## Table: maximum atomic spin moment and maximum gap near the Fermi level of point defects in crystals that contain oxygen

Listed below are the maximum atomic spin moment and maximum gap near the Fermi level of 11 point defects in crystals that contain oxygen, as calculated with PBE in Quantum ESPRESSO.

```
crystal	crystal structure	defect	max. spin moment of an atom (μB)	max. gap near the Fermi level (eV)
SrO	rock salt	H interstitial, cell of 33 atoms	0.07	2.620
AlBi3O6	R3	Sn-doped, cell of 30 atoms	0.07	1.088
BeO	wurtzite	Be vacancy, +2.4% biaxial strain in the (0001) plane, cell of 35 atoms	0.31	6.620
YAlO3	R3	16.7% P	0.42	2.313
CaRh2O4	spinel	12.5% F	0.50	0.289
Li2HfWO6	R3	Pt-doped, cell of 40 atoms	0.60	0.574
Mg5Zn2O7	C2/m	20% Cu	0.60	1.293
Ni3TeO6	R3	Li-doped, cell of 40 atoms	1.48	0.475
Mn2CrO6	–	Sb-doped, sheet, cell of 36 atoms	2.56	0.517
ZrFe2PbO6	R3	Ba-doped, cell of 40 atoms	3.57	0.953
V2Mn2O7	C2/m	Cu-doped, cell of 33 atoms	3.73	0.276
```

Looking at the maximum gap near the Fermi level column, the values range from 0.276 eV for Cu-doped V2Mn2O7 up to 6.620 eV for the Be vacancy in BeO. Crystals with a larger maximum atomic spin moment mostly have a smaller maximum gap near the Fermi level. Ba-doped ZrFe2PbO6 and CaRh2O4 with 12.5% F go against this tendency. With a maximum atomic spin moment of 3.57 μB, Ba-doped ZrFe2PbO6 is above CaRh2O4 with 12.5% F (0.50 μB), while the maximum gap near the Fermi level of Ba-doped ZrFe2PbO6, 0.953 eV, is larger than that of CaRh2O4 with 12.5% F, 0.289 eV. A further case that runs against the tendency: YAlO3 with 16.7% P has a larger maximum atomic spin moment than Sn-doped AlBi3O6 (0.42 μB and 0.07 μB), and still its maximum gap near the Fermi level is larger, at 2.313 eV compared with 1.088 eV for Sn-doped AlBi3O6.